This entry collects elastic constant C44, minimum optical phonon frequency and mean nearest-neighbour distance of 17 crystals that contain silver. We calculated everything with MACE-MPA-0, using MACE 0.3.16.

| crystal | C44 (GPa) | min. optical phonon at Γ (cm⁻¹) | mean nearest-neighbour distance (Å) |
|---|---|---|---|
| Li2AgSb (Heusler) | 38.32 | 38.0 | 2.84 |
| AlCuAg (P3m1) | 32.52 | 77.4 | 2.62 |
| NaAgO (R3m) | 21.96 | 36.5 | 2.37 |
| V3Zn8Ag (P4/mmm) | 84.05 | 83.2 | 2.72 |
| CaAg4Sb2 (R-3m) | 11.16 | 41.8 | 2.90 |
| AgPb3 (Cu3Au type) | 10.95 | 31.9 | 3.42 |
| Ag2AuSn (P-6m2) | 13.65 | 40.9 | 2.93 |
| CuAgIrRu (P3m1) | 37.86 | 49.4 | 2.66 |
| Co2NiAg (P4/mmm) | 104.69 | 72.7 | 2.58 |
| CoCu2Ag (P6/mmm) | 26.19 | −71.1 | 2.54 |
| EuAgPdAs2 (P4/nmm) | 17.32 | 37.1 | 2.72 |
| ScAgO3 (cubic perovskite) | 12.59 | −317.6 | 2.17 |
| AgSiBO4 (I-4) | 42.09 | 95.2 | 1.64 |
| Ga2AgAuO4 (P-6m2) | 29.26 | 50.2 | 2.05 |
| Al2CuAgTe4 (I-42m) | 22.15 | 38.9 | 2.64 |
| Al2CuAg (P3m1) | 27.52 | 70.5 | 2.65 |
| TaAlCuAg (F-43m) | 80.37 | 116.0 | 2.72 |

Minimum optical phonon frequency and elastic constant C44 tend to go up together here: where the minimum optical phonon frequency is higher, the elastic constant C44 is mostly higher as well. Compare CaAg4Sb2 with CoCu2Ag: minimum optical phonon frequency is 41.8 cm⁻¹ and −71.1 cm⁻¹, elastic constant C44 is 11.16 GPa and 26.19 GPa. So CaAg4Sb2 has the higher minimum optical phonon frequency but the lower elastic constant C44. Same story for Al2CuAg versus Li2AgSb. The minimum optical phonon frequency of Al2CuAg is higher, 70.5 cm⁻¹ compared with 38.0 cm⁻¹, but its elastic constant C44 is lower, at 27.52 GPa against 38.32 GPa for Li2AgSb.

In the phonon table below, any negative frequency is an imaginary frequency. Where one shows up, the structure isn't stable as it is.